# The maximum shift of a host atom and defect formation energy of point defects in crystals that contain zirconium

We look at the maximum shift of a host atom and defect formation energy of 10 point defects in crystals that contain zirconium. The numbers are calculated, not measured. The method is PET-MAD-S 1.6, and the program is UPET.

```json
[
  {"crystal": "ZrHfTi2N4", "crystal structure": "I-4m2", "defect": "N vacancy (next to 2 Hf, 3 Ti and 1 Zr), cell of 31 atoms", "max. shift of a host atom (Å)": 0.0, "defect formation energy (eV)": 3.0},
  {"crystal": "ZrPtSi2", "crystal structure": "Pmc2_1", "defect": "Pt vacancy, cell of 31 atoms", "max. shift of a host atom (Å)": 0.1, "defect formation energy (eV)": 2.6},
  {"crystal": "ZrTi3P2Te4", "crystal structure": "–", "defect": "Ti vacancy (site 3 of 3), sheet, cell of 19 atoms", "max. shift of a host atom (Å)": 0.5, "defect formation energy (eV)": 3.7},
  {"crystal": "ZrTiSi2", "crystal structure": "Pmc2_1", "defect": "Zr-on-Ti antisite, cell of 32 atoms", "max. shift of a host atom (Å)": 0.1, "defect formation energy (eV)": -0.4},
  {"crystal": "Zr", "crystal structure": "hcp", "defect": "Zr interstitial, cell of 37 atoms", "max. shift of a host atom (Å)": 0.4, "defect formation energy (eV)": 3.9},
  {"crystal": "ZrNb3B8", "crystal structure": "P6/mmm", "defect": "B interstitial, cell of 25 atoms", "max. shift of a host atom (Å)": 0.3, "defect formation energy (eV)": 5.2},
  {"crystal": "ZrHf", "crystal structure": "R-3m", "defect": "Hf-on-Zr antisite, cell of 32 atoms", "max. shift of a host atom (Å)": 0.0, "defect formation energy (eV)": -0.1},
  {"crystal": "ZrRe2", "crystal structure": "P6_3/mmc", "defect": "Zr vacancy, cell of 35 atoms", "max. shift of a host atom (Å)": 0.2, "defect formation energy (eV)": 3.8},
  {"crystal": "Zr2HfTiN4", "crystal structure": "Pmm2", "defect": "Zr-on-Ti antisite, cell of 32 atoms", "max. shift of a host atom (Å)": 0.0, "defect formation energy (eV)": -0.4},
  {"crystal": "Zr3HfN4", "crystal structure": "C2/m", "defect": "Zr vacancy (site 1 of 3), cell of 31 atoms", "max. shift of a host atom (Å)": 0.1, "defect formation energy (eV)": 2.5}
]
```

Split the table into two groups. The 4 crystals that contain hafnium average 0.0 Å in maximum shift of a host atom. The rest average 0.3 Å. Crystals with a larger maximum shift of a host atom mostly have a higher defect formation energy as well. This is a tendency, not a strict rule. An exception appears with the Zr-on-Ti antisite in ZrTiSi2 and the N vacancy in ZrHfTi2N4. Of the two, the Zr-on-Ti antisite in ZrTiSi2 has the larger maximum shift of a host atom: 0.1 Å versus 0.0 Å. Its defect formation energy, however, is lower: -0.4 eV versus 3.0 eV. Each defect is neutral. The reference for its energy is exchange of atoms with the pure elements.